Table 1 gives calculated values of outward shift of the neighbours, defect formation energy and maximum shift of a host atom for 9 potassium vacancies. The calculations used PBEsol and were run in GPAW.

| crystal | crystal structure | defect | mean outward shift of neighbours (Å) | defect formation energy (eV) | max. shift of a host atom (Å) |
|---|---|---|---|---|---|
| K2AlF5 | P4/mmm | K vacancy, cell of 31 atoms | 0.090 | 6.581 | 0.2 |
| K2PtF6 | P-3m1 | K vacancy, cell of 26 atoms | 0.062 | 5.330 | 0.2 |
| K4NaCl5 | I4/m | K vacancy, cell of 29 atoms | 0.140 | 5.272 | 0.3 |
| CsK3IBr3 | Pm-3m | K vacancy, cell of 31 atoms | 0.182 | 4.480 | 0.3 |
| K2NiF4 | I4/mmm | K vacancy, cell of 27 atoms | 0.093 | 3.926 | 0.2 |
| KZn4As3 | P4/mmm | K vacancy, cell of 31 atoms | -0.011 | 1.901 | 0.1 |
| K4ZnAs2 | R-3m | K vacancy (10-fold site), cell of 27 atoms | -0.112 | 1.776 | 0.4 |
| KSnP | P6_3mc | K vacancy, cell of 23 atoms | 0.022 | 1.744 | 0.1 |
| KGa3 | I-4m2 | K vacancy (19-fold site), cell of 23 atoms | -0.075 | 0.953 | 0.7 |

The defect formation energy ranges from 0.953 eV for the K vacancy in KGa3 to 6.581 eV for the K vacancy in K2AlF5. Crystals with a larger outward shift of the neighbours tend to have a higher defect formation energy. The trend does not hold for the K vacancy in CsK3IBr3 relative to the K vacancy in K2AlF5. The outward shift of the neighbours is larger for the K vacancy in CsK3IBr3 (0.182 Å) than for the K vacancy in K2AlF5 (0.090 Å). The defect formation energy of the K vacancy in CsK3IBr3 (4.480 eV) is nonetheless lower than that of the K vacancy in K2AlF5 (6.581 eV). Only neutral defects are treated. The reference for the exchanged atoms is the pure elements.